## Calculated density of states near the Fermi level and substitution energy of point defects in crystals that contain silicon

For 10 point defects in crystals that contain silicon, the density of states near the Fermi level and substitution energy were computed with r2SCAN+SOC using the unnamed code, and the results are collected in the following table.

| crystal | crystal structure | defect | DOS within 0.4 eV of the Fermi level (states/eV per atom) | substitution energy (eV) |
|---|---|---|---|---|
| Nb5Si3 | P6_3/mcm | As-doped, cell of 32 atoms | 0.58 | 0.0 |
| CoSi2 | fluorite | Ga-doped, cell of 24 atoms | 0.37 | 0.8 |
| WSi2 | I4/mmm | Rh-doped, cell of 48 atoms | 0.25 | 2.2 |
| RuSi | CsCl type | In-doped, cell of 32 atoms | 0.14 | 1.8 |
| AlCo2Si2 | P-3m1 | Sn-doped, cell of 45 atoms | 0.31 | 2.3 |
| Y5Si3 | P6_3/mcm | Zr-doped, cell of 32 atoms | 0.60 | 0.3 |
| Sc2AlSi2 | P4/mbm | Cd-doped, cell of 30 atoms | 0.33 | 0.4 |
| Ta2Si | I4/mcm | Pt-doped, cell of 24 atoms | 0.51 | 0.4 |
| BaSi2 | P6/mmm | Ca-doped, cell of 36 atoms | 0.52 | 0.5 |
| NiSi | P2_13 | C-doped, cell of 32 atoms | 0.29 | 3.6 |

The substitution energies range from 0.0 eV for As-doped Nb5Si3 to 3.6 eV for C-doped NiSi. An inverse relation between density of states near the Fermi level and substitution energy is observed: a higher density of states near the Fermi level mostly goes with a lower substitution energy. A counterexample is Sn-doped AlCo2Si2, whose density of states near the Fermi level (0.31 states/eV per atom) is higher than that of In-doped RuSi (0.14 states/eV per atom) but whose substitution energy (2.3 eV) is higher than the value for In-doped RuSi (1.8 eV).

Neutral defects are considered, with energies referred to the pure elements as the source and sink of atoms.